Computed effective electron mass, reflectance at 589 nm and onset of strong absorption of crystals that contain oxygen

For 7 crystals that contain oxygen, effective electron mass, reflectance at 589 nm and onset of strong absorption were calculated with r2SCAN+rVV10 in VASP. The table sums up what came out. Before these calculations, the structures were relaxed with a different method, r2SCAN.

<table>
<tr><th>crystal</th><th>structure</th><th>electron mass (mₑ)</th><th>reflectance at 589 nm (%)</th><th>onset of absorption above 10 per μm (eV)</th></tr>
<tr><td>Sc2AlAg3O6</td><td>C2/m</td><td>0.56</td><td>18.48</td><td>3.19</td></tr>
<tr><td>ScAl2Ag3O6</td><td>C2/m</td><td>0.52</td><td>18.49</td><td>3.24</td></tr>
<tr><td>Bi2TeO6</td><td>Cmce</td><td>0.47</td><td>17.54</td><td>3.37</td></tr>
<tr><td>PbZrO3</td><td>cubic perovskite</td><td>0.28</td><td>19.97</td><td>3.54</td></tr>
<tr><td>HfPbO3</td><td>cubic perovskite</td><td>0.28</td><td>19.14</td><td>3.60</td></tr>
<tr><td>SnPbO3</td><td>cubic perovskite</td><td>0.26</td><td>17.38</td><td>3.90</td></tr>
<tr><td>HfSnPb2O6</td><td>P4/mmm</td><td>0.30</td><td>18.53</td><td>3.92</td></tr>
</table>

There is no obvious pattern connecting reflectance at 589 nm with onset of strong absorption in the table.